Computed surface energy and mean nearest-neighbour distance for films with (001) faces that contain boron

For 11 films with (001) faces that contain boron, the table gives the surface energy and mean nearest-neighbour distance obtained from SevenNet-0 calculations in SevenNet 0.13.0.

| crystal | crystal structure | film | surface energy (J/m²) | mean nearest-neighbour distance (Å) |
|---|---|---|---|---|
| ScBN2(001) | C2/m | 9.8 Å | 0.74 | 1.63 |
| GdB12(001) | Fm-3m | 11.2 Å | 2.52 | 1.75 |
| ThB12(001) | Fm-3m | 11.3 Å | 2.02 | 1.77 |
| NiB(001) | Cmcm | 5.9 Å | 1.91 | 1.88 |
| CoB(001) | Pnma | 3.9 Å | 2.63 | 1.89 |
| Mg2MnB6(001) | C2/m | 18.4 Å | 1.61 | 1.90 |
| FeB(001) | Pnma | 8.0 Å | 2.39 | 1.92 |
| Fe2MoB4(001) | Immm | 6.3 Å | 2.56 | 1.95 |
| MnB(001) | Pnma | 8.2 Å | 2.65 | 1.95 |
| VB(001) | Cmcm | 10.4 Å | 3.28 | 2.00 |
| CoWB(001) | Pnma | 13.1 Å | 3.69 | 2.16 |

Where the mean nearest-neighbour distance is larger, the surface energy is usually higher too. With a mean nearest-neighbour distance of 1.90 Å, Mg2MnB6(001) exceeds GdB12(001) (1.75 Å) in this respect, yet the surface energy of Mg2MnB6(001), 1.61 J/m², is lower than that of GdB12(001), 2.52 J/m². Among these crystals, CoWB(001) has the largest mean nearest-neighbour distance, at 2.16 Å, while ScBN2(001) has the smallest, at 1.63 Å.